**Summary of calculated density, effective hole mass, minimum direct gap and effective electron mass in crystals that contain oxygen**

This table covers 7 crystals that contain oxygen. The density, effective hole mass, minimum direct gap and effective electron mass shown for each were computed with PBEsol, and the runs were done in the unnamed code.

```
crystal     structure  density (g/cm³)  hole mass (mₑ)  minimum direct gap (eV)  electron mass (mₑ)
Mg3ZrHf2O9     P4/mmm            5.516            1.71                      1.1               0.235
ScPb2SbO6        Amm2            8.353            0.61                      1.1               0.516
Hf2TiO6         P-3m1            9.084            0.69                      2.0               1.854
AlGa2InO6       P-3m1            5.867            1.65                      2.2               0.242
NaMgGaO3         C2/c            3.913            2.27                      2.3               0.315
SrZrAl2O6      P4/mmm            5.480            0.78                      2.3               0.593
SrZrO3       P6_3/mmc            5.153            1.58                      3.4               0.640
```

The density is highest for Hf2TiO6, with 9.084 g/cm³, and lowest for NaMgGaO3, with 3.913 g/cm³. In general, crystals with a higher density have a smaller minimum direct gap, although the relation is only approximate. One exception is Hf2TiO6, with a density of 9.084 g/cm³ and a minimum direct gap of 2.0 eV, compared with Mg3ZrHf2O9, with a density of 5.516 g/cm³ and a minimum direct gap of 1.1 eV. Its density is higher, but its minimum direct gap is larger. With almost equal density (5.516 g/cm³ for Mg3ZrHf2O9, 5.480 g/cm³ for SrZrAl2O6), these two still differ clearly in minimum direct gap: 1.1 eV against 2.3 eV.